Using ABINIT 10.8.3 and RPBE, we determined the band gaps of 10 crystals that contain gallium. The table summarizes these results. Prior to these calculations, the structures were relaxed with PBE. The mean atomic mass was not a result of the calculations but followed from the chemical formula.

```
crystal	band gap (eV)	mean atomic mass (u)
GaIn2SbP2 (I4mm)	0.0	80.51
GaInO3 (R-3)	1.5	46.51
Be2GaN2Cl (P-6m2)	0.9	25.20
ScGaCu2O4 (P-3m1)	0.9	38.22
AlGaIn2As2P2 (Pm)	0.4	67.27
CaGa2As2 (R-3m)	0.0	65.87
Ga5InN6 (Cm)	1.2	45.62
GaInCu2O4 (P-3m1)	0.4	46.95
GaAlN2 (Pmn2_1)	2.9	31.18
GaInN2 (Pmn2_1)	0.5	53.14
```

In general, a larger band gap went together with a lower mean atomic mass, although not in every case. The tendency did not hold for GaInO3 compared with Be2GaN2Cl: with a larger band gap (1.5 eV against 0.9 eV), GaInO3 had a higher mean atomic mass, 46.51 u against 25.20 u.